## Crystals with the half-Heusler structure: computed lattice parameter a and maximum zone-centre phonon frequency without LO shift

We calculated the lattice parameter a and maximum zone-centre phonon frequency without LO shift of 8 crystals with the half-Heusler structure. The method was PET-OMat-S, and the program was UPET. The results are in the table.

```
crystal  a (Å)  max. phonon at Γ, no LO shift (cm⁻¹)
NiSiGe    5.58                                   253
VWSi      5.92                                   252
PtMoSi    5.93                                   216
MgCuN     5.14                                   338
MgZnSn    6.46                                   177
LiHgAs    6.39                                   210
TaGaPt    6.06                                   194
PdMoSi    5.91                                   224
```

The maximum zone-centre phonon frequency without LO shift ranged from 177 cm⁻¹ for MgZnSn to 338 cm⁻¹ for MgCuN. Lattice parameter a and maximum zone-centre phonon frequency without LO shift tended to move in opposite directions. A larger lattice parameter a usually came with a lower maximum zone-centre phonon frequency without LO shift. VWSi went against this. Its lattice parameter a was larger than that of PdMoSi (5.92 Å against 5.91 Å). Yet its maximum zone-centre phonon frequency without LO shift was higher: 252 cm⁻¹ against 224 cm⁻¹.